The table below lists 13 point defects in crystals that contain nitrogen with their substitution energy, change in volume per atom and distance to the site's neighbours, all of them calculated with PET-OMAD-S in UPET 0.3.1.

\begin{tabular}{lrrrrr}
\hline
crystal & crystal structure & defect & substitution energy (eV) & change in volume (\%) & mean distance to neighbours (Å) \\
\hline
GaN & wurtzite & B-doped, cell of 36 atoms & 0.17 & -3.2 & 1.651 \\
ScAlN2 & R-3m & Si-doped, cell of 28 atoms & 1.34 & -1.1 & 1.992 \\
ScN & rock salt & Ga-doped, cell of 32 atoms & 4.32 & -0.9 & 2.217 \\
MoN & WC type & V-doped, cell of 36 atoms & -1.92 & -0.8 & 2.114 \\
AlGaPN & Pmm2 & Zn-doped, cell of 32 atoms & 0.54 & -0.4 & 2.198 \\
ZrTi3N4 & Pm-3m & Hf-doped, cell of 32 atoms & -0.25 & -0.3 & 2.136 \\
In5BN6 & P31m & Cd-doped, cell of 36 atoms & 1.20 & 0.2 & 2.309 \\
NbMo3N4 & P-6m2 & Zr-doped, cell of 32 atoms & -0.46 & 0.8 & 2.237 \\
Ti2NbCN2 & P3m1 & B-doped, cell of 24 atoms & 0.68 & 0.8 & 2.170 \\
Ga3AsPN & P3m1 & Sn-doped, cell of 24 atoms & 1.34 & 1.6 & 2.560 \\
TaNbN2 & P-6 & P-doped, cell of 36 atoms & 3.69 & 3.0 & 2.345 \\
ZrTiVN3 & P3m1 & P-doped, cell of 24 atoms & 2.40 & 5.0 & 2.335 \\
Sc5InN6 & C2/m & Si-doped, cell of 24 atoms & 6.40 & 6.3 & 2.457 \\
\hline
\end{tabular}

Sn-doped Ga3AsPN comes out with the largest distance to the site's neighbours in the table, 2.560 Å, while B-doped GaN has the smallest, 1.651 Å. The distance to the site's neighbours and the change in volume per atom go the same way on the whole, in that the larger the one, the larger the other, as a rule rather than without fail. Compare Ga-doped ScN with Hf-doped ZrTi3N4. The distance to the site's neighbours is larger for Ga-doped ScN (2.217 Å against 2.136 Å), but the change in volume per atom of Ga-doped ScN is smaller (-0.9 % against -0.3 %). Another exception shows up when you put Sn-doped Ga3AsPN next to P-doped ZrTiVN3. The distance to the site's neighbours of Sn-doped Ga3AsPN is larger, 2.560 Å to 2.335 Å, while its change in volume per atom is smaller, 1.6 % to 5.0 %. Cd-doped In5BN6 and P-doped ZrTiVN3 have nearly the same distance to the site's neighbours, 2.309 Å and 2.335 Å, yet their changes in volume per atom are clearly apart, at 0.2 % and 5.0 %. These are neutral defects, and each energy is for atoms exchanged with the pure elements.